### Films with (11-20) faces: mean nearest-neighbour distance, surface energy and work function

Calculated values of mean nearest-neighbour distance, surface energy and work function are reported here for 9 films with (11-20) faces. All calculations used PBEsol as implemented in VASP.

```
crystal	crystal structure	film	mean nearest-neighbour distance (Å)	surface energy (J/m²)	work function (eV)
SiSn(11-20)	NiAs type	5.7 Å	2.72	0.7	4.461
ZnCuO2(11-20)	P3m1	6.4 Å	1.88	0.9	5.732
PdBi(11-20)	NiAs type	6.4 Å	2.76	0.9	4.439
CaSi2(11-20)	R-3m	7.7 Å	2.51	1.0	3.567
TiAl2Ni3(11-20)	P-3m1	4.1 Å	2.41	1.9	4.642
TiTaSi2(11-20)	R-3m	5.4 Å	2.48	2.1	4.462
NiPt(11-20)	WC type	9.4 Å	2.49	2.2	5.051
WMoB4(11-20)	R3m	9.0 Å	1.90	3.3	4.987
TaN(11-20)	WC type	7.3 Å	2.13	3.4	4.476
```

The work function ranges from 3.567 eV for CaSi2(11-20) to 5.732 eV for ZnCuO2(11-20). The data show a tendency for mean nearest-neighbour distance to decrease as work function increases: entries with a larger work function mostly have a smaller mean nearest-neighbour distance. The tendency does not hold for NiPt(11-20) compared with TaN(11-20). With work function values of 5.051 eV and 4.476 eV, their mean nearest-neighbour distances are 2.49 Å and 2.13 Å, so the mean nearest-neighbour distance of NiPt(11-20) is larger. The work function of NiPt(11-20) (5.051 eV) is close to that of WMoB4(11-20) (4.987 eV), while their mean nearest-neighbour distances are 2.49 Å and 1.90 Å. Averaged over the 3 entries that contain silicon, the work function is 4.163 eV, compared with 4.888 eV for the rest.